For this table we took 6 crystals of space group I4/mcm and ran PBE calculations in the unnamed code to get their Poisson's ratio and elastic constant C13. Unlike the other columns, the mean atomic mass needed no calculation, since the formula fixed it.

| crystal | Poisson's ratio | C13 (GPa) | mean atomic mass (u) |
|---|---|---|---|
| In2Pt | 0.3397 | 56.59 | 141.6 |
| KBa4Bi3O | 0.2284 | 14.28 | 136.8 |
| KBa4Sb3O | 0.2302 | 15.47 | 107.7 |
| KBa4P3O | 0.2504 | 17.72 | 77.5 |
| MnSi2 | 0.2400 | 87.09 | 37.0 |
| SrTiO3 | 0.2771 | 109.80 | 36.7 |

Crystals whose elastic constant C13 was higher usually had a Poisson's ratio that was higher as well, with some exceptions. An exception we marked was MnSi2. Its elastic constant C13 of 87.09 GPa was higher than the 56.59 GPa of In2Pt, but its Poisson's ratio of 0.2400 came out lower than the 0.3397 of In2Pt. In2Pt stood out with the highest Poisson's ratio of the set, 0.3397, and KBa4Bi3O with the lowest Poisson's ratio, 0.2284. Whether each of these crystals can be made was not something these calculations could answer, and some of them exist only on paper.